For each of 12 crystals of space group R3m that contain phosphorus, the table records the minimum optical phonon frequency and elastic constant C12 as calculated with PET-MAD-S 1.6 in UPET 0.3.1.

| crystal | min. optical phonon at Γ (cm⁻¹) | C12 (GPa) |
|---|---|---|
| CdRuP2 | 64.4 | 113 |
| Ga5As2P2N | 53.0 | 61 |
| Al7As6P | 41.5 | 43 |
| TiWPC | 192.7 | 136 |
| InBSbP | 74.7 | 42 |
| MgPbAsP | 43.2 | 41 |
| Al4AsP2N | 75.0 | 69 |
| AlGaSbP | 59.8 | 41 |
| Al5B2As5P2 | 48.8 | 45 |
| Al5Sb2P3 | 42.5 | 41 |
| Al3Ga2As3P2 | 52.7 | 43 |
| VWPC | 211.5 | 178 |

A mean elastic constant C12 of 47 GPa is found for the 6 crystals that contain aluminium, and one of 95 GPa for the remainder. On the whole, the elastic constant C12 is higher where the minimum optical phonon frequency is higher. Compared with Al7As6P, AlGaSbP has the higher minimum optical phonon frequency (59.8 cm⁻¹ against 41.5 cm⁻¹) and yet the lower elastic constant C12 (41 GPa against 43 GPa).